The table that follows reports the band gap, electron affinity, ionisation energy and mean nearest-neighbour distance of 19 films that contain tellurium, each calculated with PBE in GPAW 26.7.0.

| crystal | crystal structure | film | band gap (eV) | electron affinity (eV) | ionisation energy (eV) | mean nearest-neighbour distance (Å) |
|---|---|---|---|---|---|---|
| AlCuTe2(110) | I-42d | 6.5 Å | 0.291 | 4.8 | 5.139 | 2.5838 |
| GeTe(11-20) | R3m | 8.4 Å | 0.688 | 4.1 | 4.753 | 2.8074 |
| Ge2SnTe2Se(11-20) | P3m1 | 4.2 Å | 0.828 | 3.9 | 4.769 | 2.7306 |
| GaCuTe2(110) | I-42d | 4.3 Å | 1.207 | 3.8 | 4.998 | 2.5590 |
| InCuTe2(010) | C2/m | 4.1 Å | 1.526 | 3.7 | 5.257 | 2.5168 |
| LiInTe2(11-20) | P3m1 | 4.6 Å | 2.056 | 3.7 | 5.780 | 2.7060 |
| ZnCdTe2(11-20) | R3m | 6.8 Å | 1.566 | 3.7 | 5.290 | 2.6785 |
| Zn2TeS(11-20) | R3m | 6.2 Å | 1.877 | 3.7 | 5.554 | 2.3870 |
| Ge2PbTe3(11-20) | – | 13 Å, Pb at the surface | 0.472 | 3.7 | 4.124 | 2.9068 |
| SnPbTeSe(11-20) | R3m | 4.5 Å | 1.118 | 3.6 | 4.683 | 2.8452 |
| MgCd2Te3(11-20) | P3m1 | 4.6 Å | 2.217 | 3.4 | 5.579 | 2.7610 |
| PbTe(001) | rock salt | 6.6 Å | 1.220 | 3.3 | 4.559 | 3.0257 |
| MgTe(110) | zinc blende | 11.5 Å | 2.478 | 3.3 | 5.797 | 2.7708 |
| MgZnTe2(100) | Pmn2_1 | 8.9 Å | 2.312 | 3.3 | 5.612 | 2.6623 |
| TlAgTe(010) | Pnma | 4.9 Å | 0.528 | 3.2 | 3.712 | 2.8990 |
| Na2Bi2TeS3(010) | Cm | 4.2 Å | 2.070 | 2.8 | 4.896 | 2.6340 |
| Ca2TeSe(11-20) | R-3m | 4.4 Å | 2.409 | 2.5 | 4.912 | 2.8464 |
| BaTe(110) | rock salt | 5.0 Å | 2.369 | 2.1 | 4.475 | 3.3240 |
| Li2Te(111) | antifluorite | 11.3 Å | 2.855 | 1.7 | 4.571 | 2.7789 |

There is a broad tendency for the mean nearest-neighbour distance to be smaller in crystals whose ionisation energy is higher. An exception is MgTe(110): its ionisation energy is higher than that of GaCuTe2(110) (5.797 eV against 4.998 eV), yet its mean nearest-neighbour distance is larger (2.7708 Å against 2.5590 Å).